Each of the 8 crystals that contain molybdenum in the table was calculated with PBEsol using the unnamed code, and the columns give their mean nearest-neighbour distance, Debye temperature and Poisson's ratio.

\begin{tabular}{lrrrr}
\hline
crystal & structure & mean nearest-neighbour distance (Å) & elastic Debye temperature (K) & Poisson's ratio \\
\hline
WMoB & P3m1 & 2.15 & 513 & 0.2582 \\
LiTa2Mo & Heusler & 2.74 & 247 & 0.3896 \\
AgMo & Cmmm & 2.63 & 306 & 0.3697 \\
NbRuMo2 & F-43m & 2.71 & 419 & 0.3309 \\
NbWMo2 & F-43m & 2.74 & 411 & 0.3074 \\
NbMo2 & P-3m1 & 2.74 & 429 & 0.3158 \\
TiCuMo & P4/nmm & 2.61 & 447 & 0.3019 \\
NbW4Mo & C2/m & 2.73 & 393 & 0.2908 \\
\hline
\end{tabular}

If the crystals are compared in pairs, the one with the higher Poisson's ratio mostly has the lower Debye temperature. NbMo2 and NbW4Mo go against this trend. NbMo2 has the higher Poisson's ratio of the two (0.3158 against 0.2908), yet its Debye temperature, 429 K, is higher than that of NbW4Mo, 393 K. Of the crystals listed, WMoB has the highest Debye temperature, 513 K, and LiTa2Mo the lowest, 247 K.